# Volume per atom, density and formation energy of crystals of space group Amm2

The following 12 crystals of space group Amm2 were calculated with r2SCAN in VASP 6.6.1, and the table reports their volume per atom, density and formation energy. Unlike the other columns, the mean atomic mass is obtained from the formula rather than from the calculations.

```
crystal        volume per atom (Å³)  density (g/cm³)  mean atomic mass (u)  formation energy (eV/atom)
Cs3KTi2Ag4Te8                  35.9            5.110                110.32                     -0.8718
NiPtGe                         13.8           13.122                108.80                     -0.3275
Zn2Cd2TeSeS2                   25.4            5.122                 78.28                     -0.7304
HfTaNb4N6                      10.8           10.460                 67.93                     -1.4287
GaIn5N6                        14.3            7.063                 60.66                     -0.0429
PbTiO3                         12.6            8.004                 60.61                     -2.5783
LiGaNi3Cu3                     11.3            8.154                 55.42                     -0.0983
SrTi3Pb2O9                     12.4            7.076                 52.64                     -2.8822
HfPN3                          14.1            5.905                 50.30                     -1.1182
K2NbSbO6                       12.7            5.095                 38.89                     -2.3037
Li3AgPd2H4                     10.3            5.592                 34.56                     -0.3431
AlGaB2N4                        8.2            4.387                 21.79                     -0.9155
```

Crystals with a higher mean atomic mass tend to have a larger volume per atom as well, although the trend is not without exceptions. HfTaNb4N6 and HfPN3 run counter to this tendency. HfTaNb4N6 has the higher mean atomic mass of the two, 67.93 u against 50.30 u, but a smaller volume per atom, 10.8 Å³ against 14.1 Å³. The largest volume per atom in the table belongs to Cs3KTi2Ag4Te8 (35.9 Å³), and the smallest to AlGaB2N4 (8.2 Å³).